For 13 crystals of space group P4/nmm that contain antimony, formation energy and mean nearest-neighbour distance were calculated with PET-MAD-S 1.6 in UPET, and the table gives the results.

```
crystal     formation energy (eV/atom)  mean nearest-neighbour distance (Å)
YInPt2Sb                         −0.74                               2.7365
LaGaPd2Sb                        −0.96                               2.7459
YPd2Sb2                          −0.77                               2.7517
BaCdSbF                          −2.04                               2.7995
LaPd2Sb2                         −0.95                               2.8024
CsKAgSbCl6                       −1.48                               2.8297
SrPd2Sb2                         −0.83                               2.8361
BaZnPdSb2                        −0.78                               2.9177
LaCuSb2                          −0.82                               2.9258
NaMgSb                           −0.67                               2.9808
ThSb2                            −0.94                               3.1802
LaSbTe                           −1.50                               3.2191
RbCaSb                           −1.00                               3.3510
```

At the ends of the mean nearest-neighbour distance range stand YInPt2Sb, with 2.7365 Å, and RbCaSb, with 3.3510 Å. In these data, formation energy does not follow mean nearest-neighbour distance in any clear way. CsKAgSbCl6 and SrPd2Sb2 have nearly the same mean nearest-neighbour distance, 2.8297 Å and 2.8361 Å, but clearly different formation energies, −1.48 eV/atom and −0.83 eV/atom.